For 16 crystals that contain sulfur, the formation energy, net spin moment per atom and volume per atom were calculated with PBEsol using VASP 6.6.1, and the results are collected in the table below. The mean atomic mass needs no calculation, since it follows from the formula alone.

| crystal | structure | formation energy (eV/atom) | mean atomic mass (u) | net moment per atom (μB) | volume per atom (Å³) |
|---|---|---|---|---|---|
| MnCrSeS | P3m1 | −0.380 | 54.49 | 1.75 | 15.91 |
| KMnAgS2 | I-4m2 | −0.610 | 53.21 | 1.00 | 21.82 |
| Cr2HgS4 | spinel | −0.585 | 61.83 | 0.85 | 18.77 |
| CrPbTeS | R3m | −0.290 | 104.71 | 0.70 | 22.67 |
| VMnS2O2 | Pm | −1.295 | 33.67 | 0.56 | 12.81 |
| Cr3FeS8 | R-3 | −0.580 | 39.03 | 0.51 | 14.18 |
| LiFeS2O8 | C2/m | −1.557 | 21.24 | 0.42 | 11.36 |
| FeCu3S4 | P-43m | −0.306 | 46.84 | 0.38 | 18.16 |
| Li2FeP2S6 | P312 | −0.606 | 29.46 | 0.36 | 17.89 |
| Ba3Mn2S8 | R-3m | −1.209 | 59.87 | 0.31 | 24.08 |
| Fe2PbS3 | Cmcm | −0.419 | 69.18 | 0.29 | 17.49 |
| Li3CrS4 | P-43m | −0.896 | 25.13 | 0.12 | 24.99 |
| CuH2SO5 | P-1 | −1.172 | 19.74 | 0.11 | 9.85 |
| CrAgS2 | C2/m | −0.491 | 56.00 | 0.00 | 18.00 |
| LiMnS2 | C2/m | −0.911 | 31.50 | 0.00 | 14.59 |
| MnHg2S3 | I-4m2 | −0.286 | 92.05 | 0.00 | 23.38 |

The mean atomic mass and the net spin moment per atom do not appear to be related in any clear way for these crystals.